# Fermi velocity and density of states near the Fermi level in crystals of two elements

I ran PBEsol calculations in VASP 6.6.1 on 16 crystals of two elements to get their Fermi velocity and density of states near the Fermi level. The table gives the results.

| crystal | structure | mean Fermi velocity (×10⁵ m/s) | DOS within 0.2 eV of the Fermi level (states/eV per atom) |
|---|---|---|---|
| ZnSe | NiAs type | 3.52 | 0.159 |
| Cu3Au | Fm-3m | 11.01 | 0.293 |
| Ir2P | antifluorite | 9.79 | 0.303 |
| AuSb2 | fluorite | 11.39 | 0.326 |
| LiPb | P4/mmm | 13.36 | 0.345 |
| Mg3Hg | Cu3Au type | 10.57 | 0.388 |
| GaPb | NiAs type | 10.19 | 0.401 |
| InIr | CsCl type | 3.18 | 0.597 |
| MoP2 | P6/mmm | 5.86 | 0.610 |
| Al2Mo | I4/mmm | 3.05 | 0.919 |
| CrNi2 | Immm | 2.82 | 0.942 |
| Ni3P | Cu3Au type | 2.26 | 0.972 |
| CuF | rock salt | 1.57 | 1.082 |
| TiRh | P4/nmm | 2.97 | 1.170 |
| ZrMo | CsCl type | 4.66 | 1.660 |
| ErTa | WC type | 1.09 | 3.593 |

On the whole, the Fermi velocity is lower where the density of states near the Fermi level is higher. Mg3Hg does not fit this: its density of states near the Fermi level is higher than that of ZnSe (0.388 states/eV per atom against 0.159 states/eV per atom), yet its Fermi velocity is higher (10.57 ×10⁵ m/s against 3.52 ×10⁵ m/s). The highest density of states near the Fermi level here belongs to ErTa, at 3.593 states/eV per atom. At the other end is ZnSe, with 0.159 states/eV per atom.